For 7 crystals of space group P6_3/mmc that contain carbon, we calculate the lattice parameter a and density with rev-vdW-DF2, running the calculations in VASP, and collect the results in the table below. The mean atomic mass does not come from the calculations. It follows directly from the chemical formula.

```
crystal   a (Å)  mean atomic mass (u)  density (g/cm³)
SiC      3.0968                  20.0              2.3
Sc2GaC   3.2877                  42.9              4.2
Se2C     3.0450                  56.7              5.8
SnC      3.5930                  65.4              5.2
Zr2GaC   3.3221                  66.0              6.5
GaMo2C   3.0544                  68.4              8.6
Hf2GaC   3.2731                 109.7             11.3
```

Hf2GaC has the highest density in the table, 11.3 g/cm³, while SiC has the lowest, 2.3 g/cm³. Crystals with a higher density mostly have a higher mean atomic mass as well. Compare Se2C with SnC. The density is higher for Se2C, 5.8 g/cm³ against 5.2 g/cm³, and still the mean atomic mass of Se2C is lower: 56.7 u against 65.4 u. The heavier atoms of SnC would by themselves raise its density, but they take up more room: 20.7 Å³ per atom against 16.2 Å³ in Se2C. Since density is mean atomic mass over volume per atom, the larger volume makes SnC the less dense of the two. Split the table in two: 4 crystals contain gallium and average a density of 7.7 g/cm³, and the remaining ones average 4.4 g/cm³.